## A comparison of distance to the site's neighbours, change in volume per atom and maximum gap near the Fermi level across point defects in crystals that contain gallium

Here we consider 9 point defects in crystals that contain gallium and report their distance to the site's neighbours, change in volume per atom and maximum gap near the Fermi level, which were calculated at the r2SCAN level with VASP.

| crystal | crystal structure | defect | mean distance to neighbours (Å) | change in volume (%) | max. gap near the Fermi level (eV) |
|---|---|---|---|---|---|
| GaIn2As3 | Imm2 | Si-doped, cell of 30 atoms | 2.4965 | -0.3 | 0.32 |
| MgScGaO4 | R3m | Au-doped, cell of 28 atoms | 2.2116 | 2.8 | 1.14 |
| Al2GaSb3 | P3m1 | Si-doped, cell of 24 atoms | 2.4516 | -2.2 | 0.96 |
| GaP | zinc blende | 6.25% Ge | 2.3909 | 0.3 | 1.45 |
| GaAgO2 | R-3m | 25% Hg | 2.2433 | 2.6 | 0.30 |
| Al5Ga3N8 | Cm | 12.5% C | 1.9861 | 2.1 | 2.32 |
| Al7GaAs8 | P-4m2 | Pb-doped, cell of 32 atoms | 2.7610 | 2.7 | 1.04 |
| Al5GaN6 | Cm | 5.56% O | 1.9612 | 1.2 | 4.04 |
| InGaZnO4 | R3m | Sc-doped, cell of 28 atoms | 2.1500 | -0.7 | 2.04 |

At one end of the range stands Al5GaN6 with 5.56% O, with a maximum gap near the Fermi level of 4.04 eV, and at the other GaAgO2 with 25% Hg, with 0.30 eV. Crystals with a larger distance to the site's neighbours tend to have a smaller maximum gap near the Fermi level. An example of an exception is provided by Pb-doped Al7GaAs8 and GaAgO2 with 25% Hg. The distance to the site's neighbours is larger for Pb-doped Al7GaAs8 (2.7610 Å) than for GaAgO2 with 25% Hg (2.2433 Å), but the maximum gap near the Fermi level is larger for Pb-doped Al7GaAs8, at 1.04 eV against 0.30 eV. For the 4 entries that contain aluminium, the mean maximum gap near the Fermi level comes to 2.09 eV. The other entries average 1.05 eV.